Comparison of maximum atomic spin moments across crystals of four elements

This page collects the maximum atomic spin moments of 9 crystals of four elements, as calculated with PBE+U in VASP. The mean atomic mass is not a calculated result. It follows directly from the chemical formula. Whether all of these crystals can be made is not something these calculations show. Some of them have only ever been modelled.

```
crystal              mean atomic mass (u)  max. spin moment of an atom (μB)
GdZnAlAu2 (Cmme)                      129                              6.96
Hf3MnO4F6 (Fm-3m)                      55                              4.71
LaMnW2O8 (P-1)                         57                              4.57
MnCd2WO6 (Fm-3m)                       56                              4.36
Na6Fe5Ag2O10 (P1)                      34                              3.73
K2Fe2Ag4O5 (P2_1/c)                    54                              3.68
La3MnGa5O14 (P321)                     45                              3.14
Sr4V6WO16 (I-43m)                      41                              1.90
BaScV2O6 (P-1)                         38                              1.85
```

- The maximum atomic spin moment and the mean atomic mass go roughly together in this table, in that a larger maximum atomic spin moment usually comes with a higher mean atomic mass.
- One exception is Na6Fe5Ag2O10 against La3MnGa5O14: Na6Fe5Ag2O10 has the larger maximum atomic spin moment (3.73 μB against 3.14 μB), yet its mean atomic mass is lower, at 34 u compared with 45 u.
- The maximum atomic spin moment is largest for GdZnAlAu2 and smallest for BaScV2O6, at 6.96 μB and 1.85 μB respectively.